## Volume per atom, density and minimum direct gap for crystals that contain ytterbium

The volume per atom, density and minimum direct gap of 13 crystals that contain ytterbium in this table come from PBEsol calculations in VASP. The mean atomic mass is not a calculated result. It follows from the formula. These calculations do not show whether all of these crystals can be made. Some exist only on paper.

| crystal | structure | mean atomic mass (u) | volume per atom (Å³) | density (g/cm³) | minimum direct gap (eV) |
|---|---|---|---|---|---|
| YbYH2O4 | Pm | 41.00 | 10.4 | 6.5 | 4.1 |
| YbLuAl2O6 | P-3m1 | 49.80 | 11.1 | 7.4 | 4.0 |
| YbH2 | Pnma | 58.36 | 10.7 | 9.1 | 3.7 |
| YbLaAl2O6 | P-3m1 | 46.19 | 12.2 | 6.3 | 3.7 |
| Yb2Ti2O7 | Fd-3m | 50.35 | 11.2 | 7.5 | 2.6 |
| NaYbTe2 | R-3m | 112.81 | 29.8 | 6.3 | 2.3 |
| YbTe | rock salt | 150.32 | 30.2 | 8.3 | 2.2 |
| YbNb2O6 | P4/mmm | 50.54 | 13.1 | 6.4 | 2.0 |
| YbPbS2 | R-3m | 111.09 | 23.7 | 7.8 | 1.5 |
| YbWSnO6 | P4mm | 63.51 | 13.3 | 7.9 | 0.9 |
| YbHfWO6 | P4mm | 70.15 | 13.3 | 8.7 | 0.5 |
| CaYbMg4Bi4 | C2/m | 114.63 | 29.1 | 6.5 | 0.5 |
| SrYbMg4Bi4 | C2/m | 119.38 | 30.1 | 6.6 | 0.4 |

The volume per atom and the mean atomic mass tend to rise together: a larger volume per atom mostly comes with a higher mean atomic mass. YbLaAl2O6 does not fit this trend. Its volume per atom is larger than that of YbH2 (12.2 Å³ against 10.7 Å³), yet its mean atomic mass is lower (46.19 u against 58.36 u). The volume per atom is largest for YbTe, at 30.2 Å³, and smallest for YbYH2O4, at 10.4 Å³.